Calculated band gaps of crystals of space group R-3m that contain fluorine

We calculated the band gaps of 12 crystals of space group R-3m that contain fluorine with HSE06@PBE in GPAW 26.7.0. The table collects the results. Prior to these calculations, the structures were relaxed with PBEsol. Unlike the other columns, the mean atomic mass follows directly from the formula.

| crystal | band gap (eV) | mean atomic mass (u) |
|---|---|---|
| LuSeF | 2.567 | 90.98 |
| LuSF | 3.409 | 75.34 |
| BiOF | 4.166 | 81.33 |
| LuTeF | 0.997 | 107.19 |
| KNaF2 | 8.349 | 25.02 |
| SrPbF4 | 5.847 | 61.80 |
| BaSrF4 | 8.857 | 50.16 |
| BaZnF4 | 5.945 | 46.45 |
| BaCdF4 | 5.949 | 54.29 |
| YAgF4 | 4.280 | 45.46 |
| KHF2 | 8.844 | 19.53 |
| AlGaAg6F12 | 2.516 | 48.60 |

Where the mean atomic mass is higher, the band gap is mostly smaller. Against this tendency, BiOF has a higher mean atomic mass than AlGaAg6F12 (81.33 u and 48.60 u) and still a larger band gap (4.166 eV and 2.516 eV). In the series LuSF 3.409 eV, LuSeF 2.567 eV, LuTeF 0.997 eV, one element moves down its group and the band gap decreases at each step. The band gap is largest for BaSrF4 (8.857 eV) and smallest for LuTeF (0.997 eV).